## Computed minimum direct gap and effective electron mass for a set of crystals of space group P31m that contain nitrogen

Here we look at 8 crystals of space group P31m that contain nitrogen. Their minimum direct gap and effective electron mass, as listed below, are results of calculations with LDA, performed in CP2K. Before these calculations were made, the structures were relaxed with PBEsol. We should point out that the mean atomic mass is simply obtained from the formula and was not calculated.

```
crystal	minimum direct gap (eV)	electron mass (mₑ)	mean atomic mass (u)
Al3GaB2N6	3.91	0.476	21
Al3Ga2BN6	3.42	0.308	26
ScAl3In2N6	2.38	0.316	37
AlIn2B3N6	2.09	0.333	31
Sc3AlIn2N6	1.96	0.241	40
ScIn2B3N6	1.87	0.534	33
ScGa3In2N6	1.48	0.192	47
AlGa3In2N6	1.27	0.143	46
```

The effective electron mass ranges from 0.143 mₑ for AlGa3In2N6 to 0.534 mₑ for ScIn2B3N6. When we compare effective electron mass and mean atomic mass, we find that they tend to move in opposite directions: a larger effective electron mass mostly goes with a lower mean atomic mass. The trend does not hold for ScIn2B3N6 and Al3Ga2BN6. Although the effective electron mass of ScIn2B3N6 is larger (0.534 mₑ compared with 0.308 mₑ), its mean atomic mass of 33 u is higher than the 26 u of Al3Ga2BN6.